Calculated values of density and formation energy across crystals that contain beryllium

For 6 crystals that contain beryllium, we calculated the density and formation energy with PBEsol+D3, using GPAW, and the results are collected in the table below. The column for mean atomic mass is derived from each formula and does not depend on the calculations.

```
crystal             mean atomic mass (u)  density (g/cm³)  formation energy (eV/atom)
ZnBePb2As4 (I-42m)                  98.6             6.83                      -0.001
ZnBeSn2As4 (I-42m)                  76.4             5.54                      -0.161
BeBr2 (Ibam)                        56.3             3.72                      -1.227
ZnBeSi2As4 (I-42m)                  53.8             4.55                      -0.168
Be2Br3Cl (Cm)                       48.9             3.35                      -1.294
BeBrCl (Ima2)                       41.5             2.98                      -1.364
```

Among these crystals, ZnBePb2As4 has the highest formation energy at -0.001 eV/atom, while BeBrCl has the lowest at -1.364 eV/atom. Sorted by density, the crystals fall in exactly the same order as when sorted by formation energy, without exception. The 3 crystals that contain bromine have a mean formation energy of -1.295 eV/atom, while the others average -0.110 eV/atom.